## Calculated mean nearest-neighbour distance, effective electron mass and effective hole mass of crystals that contain selenium

For 14 crystals that contain selenium we calculated the mean nearest-neighbour distance, effective electron mass and effective hole mass with MS2, using VASP 6.6.1. The results are collected in the table below.

| crystal | mean nearest-neighbour distance (Å) | electron mass (mₑ) | hole mass (mₑ) |
|---|---|---|---|
| K3NaSe2O6 (P-3) | 2.04 | 1.34 | 2.321 |
| Mg4HfTiSe8 (P222_1) | 2.57 | 1.05 | 0.579 |
| MgPbSe2 (P6_3mc) | 2.66 | 0.74 | 0.560 |
| MgMnTeSe (Pmm2) | 2.59 | 0.53 | 0.840 |
| BiSeBr (Pnma) | 2.84 | 0.42 | 1.272 |
| Bi4Se4I3Br (Pm) | 2.88 | 0.33 | 1.530 |
| BiSeI (Pnma) | 2.89 | 0.31 | 0.899 |
| CdPbSe2 (P-4m2) | 2.74 | 0.31 | 0.679 |
| Mg2CdHgSeS3 (Amm2) | 2.49 | 0.19 | 0.464 |
| Mg2HgPbSe4 (P3m1) | 2.63 | 0.15 | 0.304 |
| ZnSe (R3m) | 2.44 | 0.12 | 0.316 |
| MgHgTeSe (Pmm2) | 2.67 | 0.10 | 0.211 |
| MgCdHg2SeS3 (Pm) | 2.52 | 0.08 | 0.220 |
| MgHgSe2 (P6_3mc) | 2.60 | 0.07 | 0.171 |

Crystals with a larger effective electron mass generally have a larger effective hole mass as well. The comparison of Mg4HfTiSe8 with Bi4Se4I3Br runs counter to this trend. Although Mg4HfTiSe8 has the larger effective electron mass of the two (1.05 mₑ against 0.33 mₑ), its effective hole mass is smaller (0.579 mₑ against 1.530 mₑ). Of the crystals considered, K3NaSe2O6 has the largest effective hole mass, at 2.321 mₑ, whereas MgHgSe2, at 0.171 mₑ, has the smallest.